**Data for crystals of space group C2/m: density of states near the Fermi level, degree of spin polarisation near the Fermi level and net spin moment per atom**

Listed below are 10 crystals of space group C2/m with their density of states near the Fermi level, degree of spin polarisation near the Fermi level and net spin moment per atom. All values were computed with r2SCAN using VASP. The atomic positions and cell shapes come from an earlier relaxation with PBEsol.

```
crystal	DOS within 0.2 eV of the Fermi level (states/eV per atom)	degree of spin polarisation (%)	net moment per atom (μB)
AlRuBi2O6	0.2	86.5	0.104
CoNi4	1.1	75.2	0.918
MnCr2Te4	0.3	63.3	0.182
Nb2Co7	1.2	49.6	0.989
Co5Ru	0.8	46.9	1.644
FeCo3Si2	0.5	36.4	0.974
ScFe2BiO6	0.3	30.4	0.564
Co2Ru	1.0	18.1	1.197
Ti3Cr2N5	0.3	13.5	0.425
Fe6Ru	0.7	2.0	2.311
```

A larger net spin moment per atom mostly goes with a higher density of states near the Fermi level in these crystals. The trend does not hold for Fe6Ru relative to CoNi4: net spin moment per atom 2.311 μB against 0.918 μB, density of states near the Fermi level 0.7 states/eV per atom against 1.1 states/eV per atom. The crystal with the larger net spin moment per atom thus has the lower density of states near the Fermi level. Nb2Co7 and FeCo3Si2 have almost the same net spin moment per atom (0.989 μB and 0.974 μB) but clearly different density of states near the Fermi level (1.2 states/eV per atom and 0.5 states/eV per atom).